### Maximum shift of a host atom and defect formation energy for point defects in crystals that contain gallium

The table lists 8 point defects in crystals that contain gallium with their maximum shift of a host atom and defect formation energy. All values were calculated with PET-OMat-S in UPET 0.3.1.

```
crystal	crystal structure	defect	max. shift of a host atom (Å)	defect formation energy (eV)
AlGa2InO6	R3	Ga vacancy (site 2 of 2), cell of 39 atoms	0.219	8.747
AlGaIn2N4	P3m1	N vacancy (next to 3 Al and 1 Ga), cell of 31 atoms	0.208	3.560
AlGa5P6	Cm	P-on-Ga antisite (site 5 of 5), cell of 24 atoms	0.120	2.419
AlGa3SbAs2P	Cm	P interstitial, cell of 33 atoms	0.732	2.175
Ga6Sb3As2P	Pm	Ga vacancy (site 2 of 6), cell of 23 atoms	0.343	1.975
Al2Ga2SbAs3	R3m	Al vacancy (next to 1 As and 3 Sb), cell of 31 atoms	0.271	1.856
Al4GaP5	Cm	Cu interstitial, cell of 31 atoms	0.068	1.250
AlGaIn3Sb5	R3m	Ga-on-Sb antisite (site 4 of 5), cell of 40 atoms	0.195	1.135
```

The largest maximum shift of a host atom in the table belongs to the P interstitial in AlGa3SbAs2P, at 0.732 Å. The smallest belongs to the Cu interstitial in Al4GaP5, at 0.068 Å. The maximum shift of a host atom varies without a clear pattern when the crystals are compared by defect formation energy. The mean maximum shift of a host atom is 0.449 Å for the 3 crystals that contain arsenic. It is 0.162 Å for the remaining crystals.

The pure elements serve as the source and sink of exchanged atoms. All defects are neutral.